**Computed values for crystals of space group Immm that contain palladium: mean nearest-neighbour distance and lattice parameter b**

The table summarizes PBE results from Quantum ESPRESSO 7.5 for the mean nearest-neighbour distance and lattice parameter b of 6 crystals of space group Immm that contain palladium. Only the mean atomic mass is not computed here. It is fixed by the formula of each crystal.

| crystal | mean atomic mass (u) | mean nearest-neighbour distance (Å) | b (Å) |
|---|---|---|---|
| Ag2PdO2 | 70.8 | 2.156 | 4.5740 |
| Sr2PdO3 | 54.9 | 2.189 | 4.0429 |
| Ba2PdO3 | 71.5 | 2.281 | 4.1510 |
| Ni3Pd2 | 77.8 | 2.501 | 3.5492 |
| Ni2Pd | 74.6 | 2.550 | 3.5716 |
| Pd2Pt | 136.0 | 2.784 | 3.9501 |

The largest lattice parameter b in the table belongs to Ag2PdO2 (4.5740 Å), and the smallest to Ni3Pd2 (3.5492 Å). In this set the mean nearest-neighbour distance and the lattice parameter b pull in opposite directions: where the mean nearest-neighbour distance is larger, the lattice parameter b is mostly smaller.

Not every crystal follows this pattern. Compare Pd2Pt and Ni3Pd2, whose mean nearest-neighbour distance values are 2.784 Å and 2.501 Å, respectively. Although the mean nearest-neighbour distance of Pd2Pt is larger, its lattice parameter b (3.9501 Å) is larger than that of Ni3Pd2 (3.5492 Å). The 3 crystals that contain oxygen have a mean lattice parameter b of 4.2560 Å, compared with 3.6903 Å for the rest.